Computed surface energy and mean nearest-neighbour distance of films with (110) faces that contain platinum

The table lists 7 films with (110) faces that contain platinum together with their surface energy and mean nearest-neighbour distance. All values were calculated with SevenNet-0 in SevenNet.

```
crystal        crystal structure    film  surface energy (J/m²)  mean nearest-neighbour distance (Å)
NiPt(110)                 P4/mmm   9.5 Å                  2.025                                 2.59
Fe2PdPt(110)                Pmmm   6.5 Å                  1.458                                 2.60
HfPtBi(110)                 I4mm   7.2 Å                  0.758                                 2.78
PdPt2(110)                I4/mmm   9.8 Å                  1.560                                 2.75
MnPt(110)                 P4/mmm  10.1 Å                  1.240                                 2.66
NiPtSi2(110)              Pmc2_1   8.8 Å                  0.848                                 2.33
CoCuAuPt(110)               Pmm2   6.7 Å                  1.389                                 2.59
```

We find no clear trend connecting surface energy and mean nearest-neighbour distance for these crystals. For the mean nearest-neighbour distance, the two ends of the range are HfPtBi(110) and NiPtSi2(110). HfPtBi(110) sits at the top with 2.78 Å, and NiPtSi2(110) sits at the bottom with 2.33 Å.